## Computed lattice parameter b and mean nearest-neighbour distance, crystals of space group Pm that contain nitrogen

Entries: 13 crystals of space group Pm that contain nitrogen. Columns: lattice parameter b and mean nearest-neighbour distance, as calculated with PET-MAD-S 1.6+D3(BJ) in UPET. Only the mean atomic mass is not computed here. It is derived from the formula.

\begin{tabular}{lrrr}
\hline
crystal & b (Å) & mean nearest-neighbour distance (Å) & mean atomic mass (u) \\
\hline
Hf2Si3GeN8 & 3.074 & 1.79 & 44.71 \\
ScGa2InN4 & 3.332 & 1.98 & 44.41 \\
YAl2Ga4InN8 & 3.260 & 1.94 & 40.54 \\
HfSi3GeSnN8 & 3.084 & 1.79 & 40.44 \\
ScAlGaInN4 & 3.307 & 1.95 & 39.06 \\
YAlGa2N4 & 3.287 & 1.94 & 38.92 \\
Si3GeSn2N8 & 3.082 & 1.80 & 36.17 \\
SiGe5N8 & 3.039 & 1.80 & 35.95 \\
Al3InN4 & 3.187 & 1.91 & 31.47 \\
Si3Ge3N8 & 2.980 & 1.75 & 29.59 \\
YAl3N4 & 3.255 & 1.91 & 28.23 \\
ZrSi4GeN8 & 3.004 & 1.75 & 27.73 \\
ScAlB2N4 & 2.888 & 1.64 & 18.70 \\
\hline
\end{tabular}

Where the mean nearest-neighbour distance is larger, the lattice parameter b is larger in most cases. SiGe5N8 and HfSi3GeSnN8 run against this: SiGe5N8 has the larger mean nearest-neighbour distance (1.80 Å against 1.79 Å), yet its lattice parameter b is smaller, 3.039 Å against 3.084 Å.